For 19 crystals that contain nickel, the table gives the mean nearest-neighbour distance and density. These are calculated values, obtained with PET-OMat-S in UPET 0.3.1. The column with the mean atomic mass needs no calculation, since it follows from the formula.

| crystal | mean nearest-neighbour distance (Å) | density (g/cm³) | mean atomic mass (u) |
|---|---|---|---|
| CoNi2PtSi4 (P2_1/m) | 2.32 | 7.8 | 60.47 |
| Ni2PtSi2Ge (Pmm2) | 2.34 | 9.1 | 73.54 |
| FeNiGe2 (Pmn2_1) | 2.35 | 8.0 | 64.95 |
| Al2Ni (antifluorite) | 2.46 | 4.1 | 37.55 |
| Mn2Co5Ni (P4/mmm) | 2.48 | 8.9 | 57.90 |
| Al3CoNiCu (Amm2) | 2.49 | 5.9 | 43.69 |
| Mn3Ni3Ge2 (Amm2) | 2.50 | 8.5 | 60.77 |
| FeNi6Pt (Pmm2) | 2.50 | 10.8 | 75.39 |
| NiCu3 (P-6m2) | 2.52 | 9.0 | 62.33 |
| Al2Ni5Pt (I4/mmm) | 2.55 | 9.4 | 67.81 |
| Al4NiAg3 (R3) | 2.56 | 6.5 | 61.28 |
| Fe5Ni2Pd2Pt (P4mm) | 2.57 | 10.6 | 80.45 |
| GdGa2Ni (Cmmm) | 2.57 | 7.9 | 88.85 |
| Al4Ni2W3 (C222) | 2.59 | 10.0 | 86.31 |
| Mn2NiPd (I4/mmm) | 2.63 | 8.3 | 68.75 |
| CrCd2NiPt2 (R3m) | 2.65 | 10.1 | 120.94 |
| Nb2NiPt (P2/m) | 2.69 | 11.7 | 109.90 |
| NiIr7 (C2/m) | 2.70 | 20.6 | 175.53 |
| In2NiCu2Ag3 (Amm2) | 2.74 | 9.3 | 92.38 |

There is a tendency for the mean atomic mass and the mean nearest-neighbour distance to rise together, so a higher mean atomic mass usually comes with a larger mean nearest-neighbour distance. Compare Ni2PtSi2Ge and Mn3Ni3Ge2. The mean atomic mass is higher for Ni2PtSi2Ge (73.54 u against 60.77 u), but the mean nearest-neighbour distance of Ni2PtSi2Ge is smaller (2.34 Å against 2.50 Å), contrary to the trend. FeNi6Pt and Al4NiAg3 also go against the tendency. The mean atomic mass of FeNi6Pt is higher (75.39 u against 61.28 u), but its mean nearest-neighbour distance (2.50 Å) is smaller than that of Al4NiAg3 (2.56 Å).